Calculated defect formation energy and maximum shift of a host atom for point defects in crystals that contain gallium

Below are 11 point defects in crystals that contain gallium with their defect formation energy and maximum shift of a host atom, each calculated with PET-OMAD-S using UPET.

| crystal | crystal structure | defect | defect formation energy (eV) | max. shift of a host atom (Å) |
|---|---|---|---|---|
| AlGa3As2N2 | Cmm2 | N-on-As antisite, cell of 32 atoms | −0.8 | 0.389 |
| Ga3InSb4 | P-43m | Li interstitial, cell of 33 atoms | −0.6 | 0.077 |
| Ga3In5Ir4 | P-43m | Ga-on-In antisite (site 3 of 3), cell of 48 atoms | −0.6 | 0.143 |
| AlGaMo6 | Pm-3 | Al-on-Ga antisite, cell of 32 atoms | −0.2 | 0.004 |
| Ga4In3Sb6As | Cm | Ga-on-In antisite (site 3 of 3), cell of 28 atoms | −0.1 | 0.144 |
| GaIn2Sb3 | P3m1 | Ga-on-In antisite (site 2 of 2), +2% biaxial strain in the (0001) plane, cell of 24 atoms | 0.0 | 0.144 |
| Ga3Pt5 | Cmmm | Pt vacancy (next to 6 Ga and 7 Pt), cell of 31 atoms | 0.0 | 0.178 |
| Ga5Pd | I4/mcm | Ga vacancy (9-fold site), cell of 23 atoms | 0.3 | 0.573 |
| Ga3Bi2As | Imm2 | Ga-on-As antisite, cell of 30 atoms | 1.0 | 0.105 |
| Al2GaN3 | Cmc2_1 | Ga-on-Al antisite (site 2 of 2), cell of 48 atoms | 1.8 | 0.052 |
| Al11Ga | Amm2 | Ga interstitial, cell of 37 atoms | 2.3 | 0.661 |

There is no evident relation between defect formation energy and maximum shift of a host atom in these data. The defects are neutral, and their energies are for atoms exchanged with the pure elements.